### Computed Drude plasma energy and Young's modulus, crystals that contain lead

The data set covers 7 crystals that contain lead. Their Drude plasma energy and Young's modulus are computed values, from PBE calculations run in VASP.

| crystal | Drude plasma energy (eV) | Young's modulus (GPa) |
|---|---|---|
| Li2InPb (Heusler) | 7.87 | 37.84 |
| Li2CdPb (Heusler) | 6.87 | 42.75 |
| LaSn2Pb (P4/mmm) | 6.45 | 62.80 |
| PtPb (NiAs type) | 6.39 | 78.98 |
| LaAl2Pb2 (P-3m1) | 4.09 | 60.29 |
| Y3PbC (Pm-3m) | 3.14 | 141.81 |
| Pt3Pb (Cu3Au type) | 2.06 | 123.08 |

On the whole, Young's modulus and Drude plasma energy move in opposite directions: where the Young's modulus is higher, the Drude plasma energy tends to be lower. LaSn2Pb and LaAl2Pb2 go against this tendency. The Young's modulus of LaSn2Pb is higher (62.80 GPa compared with 60.29 GPa), but its Drude plasma energy, at 6.45 eV, is higher than the 4.09 eV of LaAl2Pb2. Across the set, Young's modulus ranges from 37.84 GPa for Li2InPb to 141.81 GPa for Y3PbC.